**Young's modulus and lattice parameter a across crystals of space group P-4m2 that contain carbon**

Here we have 8 crystals of space group P-4m2 that contain carbon, and the table gives their Young's modulus and lattice parameter a as we calculate them with SevenNet-0 in SevenNet.

\begin{tabular}{lrr}
\hline
crystal & Young's modulus (GPa) & a (Å) \\
\hline
ScGaCuC2 & 107 & 3.752 \\
ScZnGaC2 & 129 & 3.751 \\
WSiC2 & 128 & 3.108 \\
TaSiC2 & 137 & 3.225 \\
MoSiC2 & 103 & 3.130 \\
TiSiC2 & 166 & 3.256 \\
Si7C & 109 & 3.584 \\
NbSiC2 & 136 & 3.242 \\
\hline
\end{tabular}

If we scan the Young's modulus column, TiSiC2 comes out on top and MoSiC2 ends up at the bottom. Lattice parameter a goes up and down with no clear relation to Young's modulus in these crystals.